Formation energy and lattice parameter a of crystals of space group P6/mmm that contain gallium

Calculations with PET-MAD-S 1.6 in UPET 0.3.1 gave the formation energy and lattice parameter a of 8 crystals of space group P6/mmm that contain gallium shown in the table. Mean atomic mass is derived from the formula, not from the calculations.

```
crystal	formation energy (eV/atom)	mean atomic mass (u)	a (Å)
NaAlGa3	-0.011	51.83	5.688
LiGa2	-0.296	48.80	4.294
BaGa2	-0.592	92.26	4.399
SrGa2	-0.616	75.69	4.302
YGa2	-0.777	76.12	4.175
LaGa2	-0.808	92.79	4.315
La2Al3Ga3Pd4	-0.861	82.80	5.503
La2Al3Ga3Pt4	-0.994	112.35	5.558
```

A higher mean atomic mass mostly goes with a lower formation energy. The tendency does not hold for BaGa2 compared with YGa2. Although BaGa2 has the higher mean atomic mass (92.26 u, against 76.12 u for YGa2), its formation energy of −0.592 eV/atom is higher than the −0.777 eV/atom of YGa2. Crystals that contain lanthanum (3 entries) have a mean formation energy of −0.888 eV/atom, the others one of −0.458 eV/atom.